Point defects in crystals that contain oxygen: maximum atomic spin moment and gap between filled and empty levels

We have now calculated the maximum atomic spin moment and gap between filled and empty levels for 16 point defects in crystals that contain oxygen, using mTASK in VASP 6.6.1, and the results are collected in the table. Before these calculations, we relaxed all structures with r2SCAN.

```
crystal     crystal structure                      defect  max. spin moment of an atom (μB)  gap between filled and empty levels (eV)
NbInO4                   P2/c  Cd-doped, cell of 24 atoms                             0.165                                     0.000
CaAl2O4                P2_1/m  Sc-doped, cell of 28 atoms                             0.851                                     1.289
YVO4                   I4_1/a  Hf-doped, cell of 24 atoms                             0.217                                     0.000
Ba4Zr3O10              I4/mmm  Cs-doped, cell of 34 atoms                             0.371                                     0.000
In2O3                    R-3c                      25% Li                             0.420                                     0.039
LiTaO3                    R3c  Al-doped, cell of 40 atoms                             0.561                                     1.106
ZrO2                   Pca2_1                    12.5% Cd                             0.474                                     0.442
InCuO2                   R-3m  Zn-doped, cell of 28 atoms                             0.145                                     0.000
ScTaPb2O6                Pmm2                    16.7% Cl                             0.190                                     0.623
MgGeO3                    R-3  Mn-doped, cell of 40 atoms                             4.648                                     3.918
Mg3ZnGe2O8               R-3m  Sb-doped, cell of 28 atoms                             0.215                                     0.075
Sr3AlO4F               I4/mcm  Ge-doped, cell of 36 atoms                             0.256                                     1.054
Ag3SeNO3                  R3c  Bi-doped, cell of 32 atoms                             0.152                                     0.000
WO3                    P6/mmm  Mn-doped, cell of 24 atoms                             3.080                                     0.021
MgO                 rock salt  Au-doped, cell of 32 atoms                             0.519                                     1.027
BaMoO4                 I4_1/a  Na-doped, cell of 24 atoms                             0.143                                     0.000
```

Where the gap between filled and empty levels is larger, the maximum atomic spin moment is usually larger too. Compare Ge-doped Sr3AlO4F with Mn-doped WO3. The gap between filled and empty levels is larger for Ge-doped Sr3AlO4F (1.054 eV against 0.021 eV), but the maximum atomic spin moment of Ge-doped Sr3AlO4F is smaller (0.256 μB against 3.080 μB).